## Computed values of gap between filled and empty levels and substitution energy for point defects in crystals that contain oxygen

The table lists the gap between filled and empty levels and substitution energy of 9 point defects in crystals that contain oxygen, as calculated with r2SCAN+rVV10 in VASP 6.6.1.

| crystal | crystal structure | defect | gap between filled and empty levels (eV) | substitution energy (eV) |
|---|---|---|---|---|
| PbO | Pbcm | Sb-doped, cell of 32 atoms | 0.000 | 0.829 |
| MgGeSn4O6 | Pmm2 | N-doped, cell of 24 atoms | 0.000 | 4.052 |
| Mg2ZnSn5O8 | Pmm2 | Sb-doped, cell of 32 atoms | 0.000 | 3.749 |
| PdN2O6 | P2_1/c | Ge-doped, cell of 36 atoms | 0.472 | -1.389 |
| HgO | P3_221 | Se-doped, cell of 24 atoms | 0.474 | 1.030 |
| CuSiO3 | Pmma | Ag-doped, cell of 40 atoms | 1.117 | 1.919 |
| MoO3 | P2_1/m | Bi-doped, cell of 32 atoms | 1.236 | 7.670 |
| CdH2O2 | P-3m1 | Ca-doped, cell of 45 atoms | 2.378 | -4.358 |
| SrBi2O4 | C2/m | Se-doped, cell of 28 atoms | 2.734 | 2.289 |

Among the crystals listed, Bi-doped MoO3 has the highest substitution energy, at 7.670 eV, and Ca-doped CdH2O2 the lowest, at -4.358 eV. The values in the table give no indication of a clear link between the substitution energy and the gap between filled and empty levels. All defects are neutral. Their energies are given for atoms exchanged with the pure elements.